Calculations with WC in GPAW gave density and Fermi velocity for 7 crystals of two elements. The table collects the results.

| crystal | density (g/cm³) | mean Fermi velocity (×10⁵ m/s) |
|---|---|---|
| HgO (CsCl type) | 13.670 | 1.8 |
| FeNi (CsCl type) | 8.487 | 2.6 |
| NiRu (CsCl type) | 11.025 | 4.2 |
| PbSe (CsCl type) | 9.363 | 5.3 |
| NbAs (rock salt) | 7.836 | 5.4 |
| CdTe (rock salt) | 7.418 | 5.9 |
| LiPb (CsCl type) | 8.130 | 14.1 |

A higher Fermi velocity mostly goes with a lower density. This is a tendency, not a strict rule. Compare NiRu with FeNi. The Fermi velocity of NiRu is higher: 4.2 ×10⁵ m/s against 2.6 ×10⁵ m/s. The density of NiRu is higher: 11.025 g/cm³ against 8.487 g/cm³. Of the crystals in the table, HgO has the highest density, at 13.670 g/cm³. The lowest density belongs to CdTe, at 7.418 g/cm³.